Maximum atomic spin moment and density of states near the Fermi level of crystals that contain chromium

This table lists the maximum atomic spin moment and density of states near the Fermi level of 17 crystals that contain chromium. The values were calculated with PBEsol in SIESTA 5.4.2.

```
crystal      structure  max. spin moment of an atom (μB)  DOS within 0.2 eV of the Fermi level (states/eV per atom)
CrAu3       Cu3Au type                             3.814                                                       0.41
CrAu7            Fm-3m                             3.800                                                       0.29
Y2MnCrO6         P-6m2                             3.628                                                       0.25
Zn2CrAu         P4/mmm                             3.331                                                       0.43
Cr2Se3             R-3                             3.229                                                       0.22
Cr2SbTe          P-6m2                             3.030                                                       0.54
Sr2CrFeSe6       Fm-3m                             2.851                                                       0.91
ZrNbCrN3          Imm2                             2.398                                                       0.46
SrCaCr2O5         Pmmm                             2.272                                                       0.65
VCrO4             Cmmm                             2.161                                                       0.33
BaCr2As2        I4/mmm                             2.046                                                       0.80
Cr3GaFe3Bi          Pm                             2.045                                                       0.85
Cr3Ga2Fe3         Amm2                             1.869                                                       0.89
CrNiGe        P6_3/mmc                             1.810                                                       0.77
NbCrRu2N4         P3m1                             1.599                                                       0.80
TiCrCN          P4/mmm                             1.457                                                       0.68
CrPt            P4/mmm                             0.756                                                       1.04
```

CrPt has a density of states near the Fermi level of 1.04 states/eV per atom. This is the highest density of states near the Fermi level in the table. Cr2Se3 has the lowest density of states near the Fermi level, at 0.22 states/eV per atom. The density of states near the Fermi level and the maximum atomic spin moment seem to move in opposite directions. There may be exceptions to this. Comparing Sr2CrFeSe6 and TiCrCN shows an exception. The density of states near the Fermi level is higher for Sr2CrFeSe6 (0.91 states/eV per atom) than for TiCrCN (0.68 states/eV per atom). The maximum atomic spin moment, however, is larger for Sr2CrFeSe6 (2.851 μB) than for TiCrCN (1.457 μB). The tendency also fails for CrAu3 and Cr2Se3. CrAu3 has a density of states near the Fermi level of 0.41 states/eV per atom, while Cr2Se3 has 0.22 states/eV per atom. So CrAu3 has the higher density of states near the Fermi level. Its maximum atomic spin moment is larger, though, with 3.814 μB against 3.229 μB for Cr2Se3. A mean density of states near the Fermi level of 0.88 states/eV per atom is found for the 3 crystals that contain iron. The remaining crystals give a mean of 0.55 states/eV per atom.